The values below are density and volume per atom of 11 crystals of three elements, computed with PET-MAD-S 1.6 as implemented in UPET 0.3.1.

```json
[
  {"crystal": "PdPtCl8", "structure": "Imm2", "density (g/cm³)": 4.27, "volume per atom (Å³)": 22.7},
  {"crystal": "NaAgO", "structure": "I4/mmm", "density (g/cm³)": 4.79, "volume per atom (Å³)": 17.0},
  {"crystal": "LiBiF6", "structure": "R-3", "density (g/cm³)": 5.20, "volume per atom (Å³)": 13.2},
  {"crystal": "NaMgGa8", "structure": "C2/m", "density (g/cm³)": 5.22, "volume per atom (Å³)": 19.3},
  {"crystal": "VInC2", "structure": "P3m1", "density (g/cm³)": 5.72, "volume per atom (Å³)": 13.8},
  {"crystal": "SrNi2As2", "structure": "I4/mmm", "density (g/cm³)": 6.52, "volume per atom (Å³)": 18.1},
  {"crystal": "CrMoN2", "structure": "P-3m1", "density (g/cm³)": 8.08, "volume per atom (Å³)": 9.0},
  {"crystal": "TaGe2B", "structure": "R3m", "density (g/cm³)": 9.21, "volume per atom (Å³)": 15.2},
  {"crystal": "La2AuPt", "structure": "Amm2", "density (g/cm³)": 10.58, "volume per atom (Å³)": 26.3},
  {"crystal": "Ti2Ru3W", "structure": "Cmmm", "density (g/cm³)": 10.92, "volume per atom (Å³)": 14.8},
  {"crystal": "CuAuSn", "structure": "I4/mmm", "density (g/cm³)": 11.55, "volume per atom (Å³)": 18.2}
]
```

In this table, volume per atom and density show no clear relation. Density equals the mean atomic mass divided by the volume per atom. With mass in u and volume in Å³, multiplying the ratio by 1.6605 gives g/cm³. The volume per atom ranges from 9.0 Å³ for CrMoN2 to 26.3 Å³ for La2AuPt.